Films that contain aluminium compared by density of states near the Fermi level, work function, surface energy and mean nearest-neighbour distance

We calculate the density of states near the Fermi level, work function, surface energy and mean nearest-neighbour distance of 7 films that contain aluminium with PBEsol, using VASP 6.6.1, and collect the results in the table below.

| crystal | crystal structure | film | DOS within 0.2 eV of the Fermi level (states/eV per atom) | work function (eV) | surface energy (J/m²) | mean nearest-neighbour distance (Å) |
|---|---|---|---|---|---|---|
| AlCu(11-20) | WC type | 8.3 Å | 0.365 | 4.18 | 1.28 | 2.4746 |
| MgAl2Cu(001) | Cmcm | 14.1 Å | 0.377 | 4.31 | 1.57 | 2.5272 |
| GaAlSb2(010) | Cm | 11.0 Å | 0.378 | 4.32 | 0.44 | 2.7883 |
| Al9Pt2(001) | P2_1/c | 4.4 Å | 0.472 | 4.39 | 1.48 | 2.4639 |
| Al2CuRu(110) | P4/mmm | 4.3 Å | 0.633 | 4.78 | 1.92 | 2.5424 |
| AlCo2Ir(010) | Immm | 6.1 Å | 1.051 | 4.98 | 2.20 | 2.4253 |
| AlPt(110) | P4/mmm | 4.5 Å | 0.388 | 5.06 | 1.20 | 2.5893 |

Of all crystals listed, AlCo2Ir(010) shows the highest surface energy, at 2.20 J/m², while GaAlSb2(010) shows the lowest, at 0.44 J/m². The mean nearest-neighbour distance and the surface energy run in opposite directions, with a larger mean nearest-neighbour distance generally going with a lower surface energy. The tendency does not hold for Al2CuRu(110) and AlCu(11-20). With a mean nearest-neighbour distance of 2.5424 Å, Al2CuRu(110) exceeds AlCu(11-20) (2.4746 Å) in this respect, but its surface energy of 1.92 J/m² is higher than that of AlCu(11-20), which is 1.28 J/m².